**Calculated lattice parameter a, elastic constant C33 and elastic constant C12 across crystals of space group I-4 that contain selenium**

We compute the lattice parameter a, elastic constant C33 and elastic constant C12 of 7 crystals of space group I-4 that contain selenium with LDA, using GPAW, and collect the results in the table.

| crystal | a (Å) | C33 (GPa) | C12 (GPa) |
|---|---|---|---|
| GaCu2BSe4 | 5.34 | 128 | 73 |
| ZnAl2Se4 | 5.45 | 71 | 34 |
| ZnGaInSe4 | 5.47 | 62 | 42 |
| HgAl2Se4 | 5.65 | 59 | 27 |
| Al2CdSe4 | 5.65 | 59 | 27 |
| BPSe4 | 5.52 | 56 | 1 |
| AlInCdSe4 | 5.63 | 56 | 31 |

A higher elastic constant C12 tends to go with a smaller lattice parameter a in this set. An exception is HgAl2Se4, whose elastic constant C12 of 27 GPa is higher than that of BPSe4 (1 GPa), while its lattice parameter a, 5.65 Å, is larger than that of BPSe4, 5.52 Å. For the 4 crystals that contain aluminium, the mean lattice parameter a is 5.60 Å, while the remaining crystals average 5.44 Å.